# Lattice parameter a and longitudinal speed of sound for crystals of space group P3m1 that contain arsenic

Below you will find 13 crystals of space group P3m1 that contain arsenic, each with its lattice parameter a and longitudinal speed of sound. These numbers were calculated, not measured: the method is r2SCAN, and the program is VASP.

```
crystal     a (Å)  longitudinal speed of sound (km/s)
AlB2As3     3.580                                 6.8
GaB2As3     3.584                                 6.4
AlGa2As3    4.012                                 5.4
Ga2InAs3    4.111                                 4.6
GaIn2AsP2   4.120                                 5.0
Ga3SbAs2    4.123                                 4.7
Al3SbAs2    4.132                                 5.6
GaInAs2     4.152                                 4.5
Ga2SbAs     4.163                                 4.5
AlIn2As3    4.214                                 4.6
GaIn2As3    4.222                                 4.3
Al2InBiAs2  4.237                                 4.1
In3SbAs2    4.425                                 3.9
```

The lattice parameter a and the longitudinal speed of sound tend to move in opposite directions: where the lattice parameter a is larger, the longitudinal speed of sound is mostly lower. The trend is not followed by Al3SbAs2 and Ga2InAs3. The lattice parameter a of Al3SbAs2 is larger (4.132 Å, against 4.111 Å for Ga2InAs3), while the longitudinal speed of sound of Al3SbAs2, at 5.6 km/s, is higher than the 4.6 km/s of Ga2InAs3. If you take only the 7 crystals that contain indium, their longitudinal speed of sound averages 4.4 km/s, compared with 5.6 km/s for the rest.